**Films that contain hafnium: calculated electron affinity, minimum direct gap and ionisation energy**

What follows is a table of 12 films that contain hafnium with their electron affinity, minimum direct gap and ionisation energy. None of the values is measured. All were calculated at the HSE06 level using VASP 6.6.1. Before these calculations, the structures had been relaxed with a different method, PBEsol.

```json
[
  {"crystal": "HfO2(001)", "crystal structure": "rutile", "film": "4.8 Å", "electron affinity (eV)": 1.881, "minimum direct gap (eV)": 3.900, "ionisation energy (eV)": 5.75},
  {"crystal": "HfTiO4(010)", "crystal structure": "P2_12_12", "film": "10.1 Å", "electron affinity (eV)": 3.392, "minimum direct gap (eV)": 4.418, "ionisation energy (eV)": 7.80},
  {"crystal": "ZrHfSe4(100)", "crystal structure": "I-4m2", "film": "7.9 Å", "electron affinity (eV)": 4.788, "minimum direct gap (eV)": 1.444, "ionisation energy (eV)": 5.88},
  {"crystal": "HfSnS3(010)", "crystal structure": "Pnma", "film": "3.7 Å", "electron affinity (eV)": 3.833, "minimum direct gap (eV)": 2.944, "ionisation energy (eV)": 6.75},
  {"crystal": "HfTiSeO3(001)", "crystal structure": "–", "film": "7 Å, Se at the surface", "electron affinity (eV)": 4.315, "minimum direct gap (eV)": 2.272, "ionisation energy (eV)": 6.49},
  {"crystal": "HfPtSn2Te8(110)", "crystal structure": "–", "film": "11 Å, Hf at the surface", "electron affinity (eV)": 4.640, "minimum direct gap (eV)": 0.591, "ionisation energy (eV)": 5.18},
  {"crystal": "ZrHfS4(010)", "crystal structure": "P2_1/m", "film": "5.6 Å", "electron affinity (eV)": 3.970, "minimum direct gap (eV)": 1.545, "ionisation energy (eV)": 5.50},
  {"crystal": "ZrHfO4(010)", "crystal structure": "Pc", "film": "15.7 Å", "electron affinity (eV)": 3.026, "minimum direct gap (eV)": 5.308, "ionisation energy (eV)": 8.33},
  {"crystal": "Hf3S2O4(001)", "crystal structure": "–", "film": "8 Å, S at the surface", "electron affinity (eV)": 4.650, "minimum direct gap (eV)": 3.137, "ionisation energy (eV)": 7.29},
  {"crystal": "BaHfN2(11-20)", "crystal structure": "R3m", "film": "5.5 Å", "electron affinity (eV)": 2.271, "minimum direct gap (eV)": 0.983, "ionisation energy (eV)": 3.25},
  {"crystal": "HfTiTeO3(001)", "crystal structure": "–", "film": "7 Å, Te at the surface", "electron affinity (eV)": 4.265, "minimum direct gap (eV)": 1.316, "ionisation energy (eV)": 5.37},
  {"crystal": "ThHfAg2P2O2(100)", "crystal structure": "–", "film": "8 Å, Hf at the surface", "electron affinity (eV)": 3.458, "minimum direct gap (eV)": 0.896, "ionisation energy (eV)": 4.27}
]
```

The minimum direct gap and the ionisation energy tend to move together. A larger minimum direct gap usually comes with a higher ionisation energy, but not in every case. One exception is HfO2(001) compared with HfSnS3(010). Although the minimum direct gap of HfO2(001) is larger, at 3.900 eV against 2.944 eV, its ionisation energy of 5.75 eV is lower than the 6.75 eV of HfSnS3(010). The highest ionisation energy in the table belongs to ZrHfO4(010), at 8.33 eV, and the lowest to BaHfN2(11-20), at 3.25 eV.